Calculated values of volume per atom, density of states near the Fermi level and band gap for crystals that contain sulfur

We calculate the volume per atom, density of states near the Fermi level and band gap of 11 crystals that contain sulfur with PBE in VASP 6.6.1, and the table below gives the results.

| crystal | structure | volume per atom (Å³) | DOS within 0.2 eV of the Fermi level (states/eV per atom) | band gap (eV) |
|---|---|---|---|---|
| CrMoS6 | Fm-3m | 24.168 | 0.88 | 0.0 |
| Li2Cu2WS4 | I-42m | 18.329 | 0.82 | 0.0 |
| NiCu2SnS4 | I-42m | 19.397 | 0.68 | 0.0 |
| In2TeS | P4/mmm | 25.576 | 0.49 | 0.0 |
| LiInCuS3 | Imm2 | 19.255 | 0.42 | 0.0 |
| NaZrS2 | R3m | 20.298 | 0.41 | 0.0 |
| NbCrS2O2 | Cmmm | 14.463 | 0.40 | 0.0 |
| KTaS3 | cubic perovskite | 23.044 | 0.34 | 0.0 |
| Li3SeS2 | P4/mmm | 15.922 | 0.31 | 0.0 |
| ZnPbS2 | P4/mmm | 22.361 | 0.20 | 0.0 |
| GaGeSbS4 | I-4m2 | 21.337 | 0.20 | 0.0 |

NbCrS2O2 gives the smallest volume per atom we find in this table, 14.463 Å³, while In2TeS gives the largest volume per atom, 25.576 Å³. In this table, volume per atom and density of states near the Fermi level show no clear relation. Among the crystals that contain lithium, 3 in all, the mean volume per atom is 17.835 Å³. For the rest it is 21.331 Å³.

PBE typically overestimates volumes a little, so the densities it gives are slightly low.